### Calculated band gap, ionisation energy and electron affinity for films with (100) faces that contain oxygen

VASP 6.6.1 was used to calculate the band gap, ionisation energy and electron affinity of 12 films with (100) faces that contain oxygen with TPSS, and the results were entered in the table. The crystal structures had been relaxed beforehand with PBEsol.

```
crystal         crystal structure                     film  band gap (eV)  ionisation energy (eV)  electron affinity (eV)
SiGeO4(100)                  P2_1                    4.4 Å          4.325                    8.43                     4.1
Zr2SO3(100)                     –   10 Å, S at the surface          1.529                    6.66                     5.1
GaInO3(100)                  C2/m                   12.7 Å          2.005                    6.69                     4.7
GeSnO4(100)                  Cmmm                   12.9 Å          0.920                    8.02                     7.1
AlPO4(100)                    I-4                   10.1 Å          4.277                    8.44                     4.2
BaSrZr2O6(100)              I-42m                    8.7 Å          3.755                    5.75                     2.0
HfO2(100)                       –    7 Å, O at the surface          3.841                    5.72                     1.9
HfTiO4(100)                Pmn2_1                    3.9 Å          4.445                    7.61                     3.2
ZrTiO4(100)                  Pmma                    7.8 Å          2.522                    6.68                     4.2
ZrO2(100)                P4_2/nmc                    3.6 Å          3.742                    6.11                     2.4
Zr2SeO3(100)                    –  10 Å, Se at the surface          0.780                    5.76                     5.0
SnSiO4(100)                Pmn2_1                    8.9 Å          0.713                    6.39                     5.7
```

Crystals with a larger electron affinity tended to have a smaller band gap. An exception was SiGeO4(100): its electron affinity of 4.1 eV was larger than the 2.0 eV of BaSrZr2O6(100), yet its band gap, 4.325 eV, was larger than that of BaSrZr2O6(100), 3.755 eV. No crystal in the table exceeded GeSnO4(100) in electron affinity, which came to 7.1 eV, and none fell below HfO2(100), at 1.9 eV.